This table gathers the formation energy, mean nearest-neighbour distance, density and density of states near the Fermi level of 13 crystals of space group R-3m, all computed at the PBE level with Quantum ESPRESSO.

```
crystal     formation energy (eV/atom)  mean nearest-neighbour distance (Å)  density (g/cm³)  DOS within 0.2 eV of the Fermi level (states/eV per atom)
InCu3O2                          −0.44                                 1.97             5.69                                                      0.050
Li3In2                           −0.31                                 2.85             4.33                                                      0.217
Ti4CN3                           −1.55                                 2.13             5.24                                                      0.371
NbW4                             −0.06                                 2.76            16.76                                                      0.406
InTl                              0.02                                 3.45             9.08                                                      0.509
In2TeS                           −0.32                                 2.95             6.02                                                      0.518
TiAl4                            −0.10                                 2.80             3.10                                                      0.573
Fe3SnPb                           0.15                                 2.63             9.56                                                      0.613
MnZn3                             0.09                                 2.67             7.33                                                      0.645
ZnNi                             −0.13                                 2.53             8.44                                                      0.766
LiY3Cd2Pd2                       −0.30                                 2.91             6.15                                                      0.856
TiCo                             −0.05                                 2.52             6.54                                                      1.061
Fe5Co3Pt2                        −0.06                                 2.46            11.02                                                      1.171
```

The highest density in the table belongs to NbW4 (16.76 g/cm³), the lowest to TiAl4 (3.10 g/cm³). As a rule, though not without exceptions, the density rises with the formation energy. The trend fails for TiAl4 against In2TeS: TiAl4 leads in formation energy (−0.10 eV/atom against −0.32 eV/atom), but its density is lower (3.10 g/cm³ against 6.02 g/cm³).